This entry collects the mean nearest-neighbour distance, band gap and ionisation energy of 8 films with (100) faces. All values come from PBEsol calculations run in Quantum ESPRESSO 7.5.

\begin{tabular}{lrrrrr}
\hline
crystal & crystal structure & film & mean nearest-neighbour distance (Å) & band gap (eV) & ionisation energy (eV) \\
\hline
Zn3SeS2(100) & Imm2 & 9.6 Å & 2.3010 & 2.2 & 5.88 \\
NaCuSe(100) & P4/nmm & 8.1 Å & 2.5292 & 0.2 & 3.40 \\
InCd2CuS4(100) & I-42m & 11.3 Å & 2.3664 & 0.8 & 4.95 \\
SrTiO3(100) & I4/mcm & 11.0 Å & 1.9864 & 2.5 & 6.31 \\
ZrTiO4(100) & C2/m & 12.1 Å & 1.9114 & 3.1 & 7.39 \\
SiGeO4(100) & P2\_1 & 4.3 Å & 1.6484 & 4.3 & 8.38 \\
ZnCdHgTe3(100) & Imm2 & 6.7 Å & 2.6981 & 1.1 & 5.04 \\
ZnSn2O3(100) & C2/m & 4.4 Å & 2.0149 & 0.9 & 4.75 \\
\hline
\end{tabular}

No crystal here exceeds SiGeO4(100) in band gap, and none falls below NaCuSe(100), whose value of 0.2 eV compares with 4.3 eV for SiGeO4(100). On the whole, the band gap follows the ionisation energy. Where the ionisation energy is higher, the band gap is usually larger too. Not every pair follows it, however. For InCd2CuS4(100) the ionisation energy is 4.95 eV and for ZnSn2O3(100) it is 4.75 eV, so InCd2CuS4(100) has the higher ionisation energy, but its band gap of 0.8 eV is smaller than the 0.9 eV found for ZnSn2O3(100). Averaged over the 4 crystals that contain oxygen, the band gap is 2.7 eV, against 1.1 eV for the rest.